Calculated work function and net spin moment per atom of films with (110) faces

This page collects calculated work function and net spin moment per atom for 14 films with (110) faces. The calculations used PBEsol as implemented in VASP.

```
crystal         crystal structure                    film  work function (eV)  net moment per atom (μB)
MnNi2Sb(110)              Heusler                   4.2 Å                4.45                      1.20
Ti4Co5Si6(110)                  –  9 Å, Ti at the surface                4.52                      0.03
MnFeNi(110)                  I4mm                   3.4 Å                4.53                      2.41
TiVFe2(110)                P4/mmm                   6.1 Å                4.57                      0.00
NiCu2(110)                      –  8 Å, Ni at the surface                4.63                      0.11
MnRh(110)                       –  8 Å, Mn at the surface                4.67                      2.00
MnNi(110)               CsCl type                  12.2 Å                4.69                      2.16
MnCo2Ge(110)              Heusler                   6.0 Å                4.74                      1.06
MnAl2Co(110)               P4/mmm                   5.9 Å                4.77                      0.80
Fe2CoNi(110)               P4/mmm                   8.1 Å                4.86                      1.98
AlCoNiIr(110)                   –  8 Å, Ni at the surface                5.14                      0.47
Fe4CoPt5(110)              P4/mmm                   3.8 Å                5.16                      1.70
CoPt(110)                       –  8 Å, Co at the surface                5.22                      1.15
Co2CuPt(110)                 Pmmm                   8.4 Å                5.25                      0.98
```

The work function and the net spin moment per atom show no clear relation in this table. At the two ends of the work function range are Co2CuPt(110), with 5.25 eV, and MnNi2Sb(110), with 4.45 eV.